This table lists the band gap and volume per atom of 8 crystals that contain iodine. The values were calculated with PBE+D3 in Quantum ESPRESSO 7.5.

```
crystal          band gap (eV)  volume per atom (Å³)
AgI (rock salt)            0.6                27.892
LiI (rock salt)            4.4                26.134
BiI2 (I4/mmm)              0.0                35.285
Zn2AsI (P3m1)              0.3                27.480
BiIO (P4/nmm)              1.6                24.968
SbI2 (I4/mmm)              0.0                33.940
LaI2 (I4/mmm)              0.0                35.842
Zn2SbI (P3m1)              0.0                31.358
```

The largest volume per atom in the table belongs to LaI2 (35.842 Å³). The smallest volume per atom belongs to BiIO (24.968 Å³). In most cases, a larger band gap goes with a smaller volume per atom. The trend does not hold for AgI and Zn2AsI. AgI has a band gap of 0.6 eV, while Zn2AsI has 0.3 eV. However, AgI has a volume per atom of 27.892 Å³, which is larger than the 27.480 Å³ of Zn2AsI.